This table holds calculated band gap and volume per atom for 8 crystals of space group P-4m2. I ran the calculations in GPAW at the LDA level. Unlike the other columns, the mean atomic mass comes from the formula, not from the calculations. Because LDA usually underestimates volumes slightly, the densities given here are likely slightly above measured values. I cannot tell from these calculations whether every crystal listed here can be made. Some are known only on paper.

| crystal | band gap (eV) | volume per atom (Å³) | mean atomic mass (u) |
|---|---|---|---|
| YScPt2Sb2 | 0.6 | 21.48 | 127.9 |
| Hf2Ni2GeSn | 0.5 | 16.78 | 111.0 |
| Hf2SiGeS2 | 0.0 | 16.19 | 87.0 |
| Ga2FeMoGe2 | 0.0 | 15.18 | 72.8 |
| Mg2TeSe | 1.9 | 28.56 | 63.8 |
| Zn2SeS | 1.6 | 19.94 | 60.4 |
| Li2ZnCdAs2 | 0.3 | 17.83 | 56.9 |
| Si2GeC | 0.0 | 14.64 | 35.2 |

Where the band gap is larger, the volume per atom tends to be larger too. I note Hf2Ni2GeSn and Li2ZnCdAs2 as one departure from the rule. The band gap of Hf2Ni2GeSn (0.5 eV) is larger than that of Li2ZnCdAs2 (0.3 eV), and still its volume per atom, 16.78 Å³, is smaller than 17.83 Å³. The volume per atom of Mg2TeSe, 28.56 Å³, is the largest in the table, and that of Si2GeC, 14.64 Å³, is the smallest.